## Crystals that contain silicon: volume per atom, c/a ratio and width of the top valence band

Here we collect calculated values of the volume per atom, c/a ratio and width of the top valence band for 9 crystals that contain silicon. Every value comes from PBEsol calculations run in the unnamed plane-wave code.

| crystal | structure | volume per atom (Å³) | c/a | top valence band width (eV) |
|---|---|---|---|---|
| SiC | wurtzite | 10.34 | 1.64 | 3.93 |
| SiO2 | rutile | 7.85 | 0.64 | 2.67 |
| Si3N4 | P6_3/m | 10.47 | 0.38 | 1.38 |
| SiO2 | P4_12_12 | 14.78 | 1.39 | 0.63 |
| SiO2 | P4_32_12 | 14.79 | 1.39 | 0.63 |
| SiO2 | P3_221 | 12.82 | 1.10 | 0.57 |
| SiO2 | P3_121 | 12.83 | 1.10 | 0.57 |
| SiO2 | P6_322 | 15.89 | 1.70 | 0.56 |
| SiO2 | I4/mmm | 17.61 | 0.58 | 0.36 |

Of the crystals listed, SiO2 (P6_322) has the largest c/a ratio (1.70) and Si3N4 the smallest (0.38). Across the table, the c/a ratio does not follow the volume per atom in any clear way.